The table lists the calculated maximum gap near the Fermi level and maximum atomic spin moment of 13 point defects in crystals that contain zinc. All values were obtained with AM05 in SIESTA 5.4.2. The structures used here come from a prior relaxation with PBEsol.

```
crystal,crystal structure,defect,max. gap near the Fermi level (eV),max. spin moment of an atom (μB)
ZnSiN2,R-3m,"N vacancy, cell of 27 atoms",2.2,0.08
ZnCdSn2O6,R3,"Al-doped, cell of 40 atoms",1.3,0.10
ZnCdW2O8,P2,"V-doped, cell of 24 atoms",2.4,0.11
ScZnInO4,R3m,"Zn-on-In antisite, cell of 28 atoms",2.0,0.12
ZnGeO3,R-3,"Zn vacancy, cell of 39 atoms",2.6,0.17
Mg3ZnO4,R-3m,"Zn vacancy, cell of 31 atoms",3.7,0.23
MgZnGe2O6,R3,"Zn vacancy, cell of 39 atoms",3.1,0.24
V2ZnO6,C2,"Zn vacancy, cell of 35 atoms",2.6,0.25
ZnSiO3,Imm2,"Zn vacancy, cell of 29 atoms",3.0,0.28
MgZnO2,R-3m,"Au-doped, cell of 28 atoms",0.4,0.47
MgZnSiO4,Imma,"Sb-doped, cell of 28 atoms",1.0,0.48
MgZn2CdO4,Pm,"N-doped, cell of 32 atoms",0.6,0.51
ScZnAlO4,R3m,"Cu-doped, −3% biaxial strain in the (0001) plane, cell of 28 atoms",2.5,0.55
```

Ordering the crystals by maximum atomic spin moment gives no recognisable order in the maximum gap near the Fermi level. For the 3 crystals that contain cadmium, the mean maximum gap near the Fermi level is 1.4 eV. The remaining entries average 2.3 eV.